## Refractive index, minimum direct gap and minimum optical phonon frequency for a set of crystals that contain selenium

For 13 crystals that contain selenium, the refractive index, minimum direct gap and minimum optical phonon frequency were calculated with r2SCAN+D3(BJ), using the unnamed code, and are given below.

```
crystal             long-wavelength refractive index  minimum direct gap (eV)  min. optical phonon at Γ (cm⁻¹)
BaYSe2F (P4/mmm)                                 2.2                    2.219                            46.25
Mg4CdSe4S (Imm2)                                 2.1                    2.776                            44.36
AlPSe2S2 (C2)                                    2.3                    2.108                            68.62
CuSeCN (P6_3mc)                                  2.1                    2.176                            17.42
GaPSe2S2 (C2)                                    2.4                    2.315                            63.88
Zn4CdSe4S (Imm2)                                 2.5                    1.705                            42.81
HfSiSe4 (I4_1/amd)                               3.1                    1.342                           -41.81
CuBSe2 (I-42d)                                   3.0                    1.683                            77.83
WMo3Se8 (P-6m2)                                  3.6                    1.378                            16.77
KLiSe (P4/nmm)                                   1.9                    3.377                            94.25
WSe2 (P6_3/mmc)                                  3.4                    1.613                            22.49
GeSe2 (I-42d)                                    2.6                    2.214                            60.46
BaNaAgSnSe4 (C2)                                 2.4                    1.566                            30.72
```

The highest refractive index in the table, 3.6, was found for WMo3Se8. The lowest, 1.9, was found for KLiSe. In most cases, a higher refractive index went with a smaller minimum direct gap. GaPSe2S2 and CuSeCN went against this. With a refractive index of 2.4, GaPSe2S2 exceeded CuSeCN, at 2.1, yet the minimum direct gap of GaPSe2S2 was 2.315 eV and thus larger than the 2.176 eV of CuSeCN.

In the table of phonon frequencies, a negative value was used to record an imaginary frequency, which showed that the structure in this form was not stable. These calculations did not establish that all of the crystals can be made. Some of them have been described only on paper.